Calculated maximum zone-centre phonon frequency without LO shift, shear modulus, bulk modulus and longitudinal speed of sound of crystals that contain cadmium

Here we collect calculated values of the maximum zone-centre phonon frequency without LO shift, shear modulus, bulk modulus and longitudinal speed of sound for 13 crystals that contain cadmium. Every value comes from Stillinger-Weber calculations run in LAMMPS 22 Jul 2025.

| crystal | max. phonon at Γ, no LO shift (cm⁻¹) | shear modulus (GPa) | bulk modulus (GPa) | longitudinal speed of sound (km/s) |
|---|---|---|---|---|
| Cd3Hg3Te5Se (P3m1) | 232.77 | 18 | 44.11 | 3.125 |
| Zn3Cd2Te5 (R3m) | 269.56 | 21 | 49.35 | 3.648 |
| ZnCd6Te6Se (Cm) | 257.49 | 21 | 45.48 | 3.555 |
| Cd5Te4Se (Imm2) | 232.57 | 22 | 44.44 | 3.533 |
| Zn2CdTe3 (Cm) | 270.98 | 22 | 52.37 | 3.760 |
| CdHg2Se3 (Imm2) | 239.83 | 22 | 52.24 | 3.328 |
| CdHg2Se2S (Imm2) | 351.19 | 25 | 55.99 | 3.507 |
| HgCdSe2 (P-4m2) | 243.30 | 25 | 52.57 | 3.491 |
| CdHg2SeS2 (Cmc2_1) | 354.28 | 27 | 61.47 | 3.726 |
| Cd4HgSe4S (R3m) | 357.64 | 30 | 54.63 | 3.937 |
| Zn6Cd2SeS7 (Cm) | 455.35 | 33 | 77.40 | 5.231 |
| Zn3Cd2TeS4 (R3m) | 443.55 | 35 | 88.10 | 5.281 |
| ZnCd5SeS5 (P2) | 415.98 | 38 | 62.29 | 4.786 |

As a general trend, a crystal with a higher maximum zone-centre phonon frequency without LO shift tends to have a higher longitudinal speed of sound too. The trend does not hold for CdHg2Se3 and Cd5Te4Se. Although the maximum zone-centre phonon frequency without LO shift of CdHg2Se3 is higher (239.83 cm⁻¹ against 232.57 cm⁻¹), its longitudinal speed of sound of 3.328 km/s is lower than the 3.533 km/s of Cd5Te4Se. Of the crystals in the table, 6 contain sulfur. Their longitudinal speed of sound averages 4.411 km/s, against 3.491 km/s for the others. Of the crystals listed, Zn3Cd2TeS4 has the highest longitudinal speed of sound (5.281 km/s) and Cd3Hg3Te5Se the lowest (3.125 km/s).